Data for sheets that contain selenium: net spin moment per atom and layer spacing

This table holds calculated net spin moment per atom and layer spacing for 13 sheets that contain selenium. I ran the calculations in VASP 6.6.1 at the rev-vdW-DF2 level.

```
crystal                               form  net moment per atom (μB)  layer spacing (Å)
MnFeSe2                           4 layers                       0.7               5.74
HfVSe4                            2 layers                       0.2               6.10
CrTeSe                            2 layers                       0.8               6.20
MnNiSe2                           4 layers                       0.8               6.24
CrPSe4                            2 layers                       0.5               6.34
NiSnP2Se6                         2 layers                       0.2               6.62
MnPSe3                            2 layers                       0.9               6.65
VAgP2Se6                          2 layers                       0.2               6.66
CrAgP2Se6                         2 layers                       0.3               6.69
Cr2TeSe2     parallel, Te over a deeper Se                       1.2               9.19
CoBi2Se4                          2 layers                       0.1              12.61
FeBi2Se4                          2 layers                       0.6              12.81
MnBi2Te2Se2                       2 layers                       0.7              13.30
```

The net spin moment per atom and the layer spacing do not appear to be related in any clear way here. The net spin moment per atom ranges from 0.1 μB for CoBi2Se4 to 1.2 μB for Cr2TeSe2.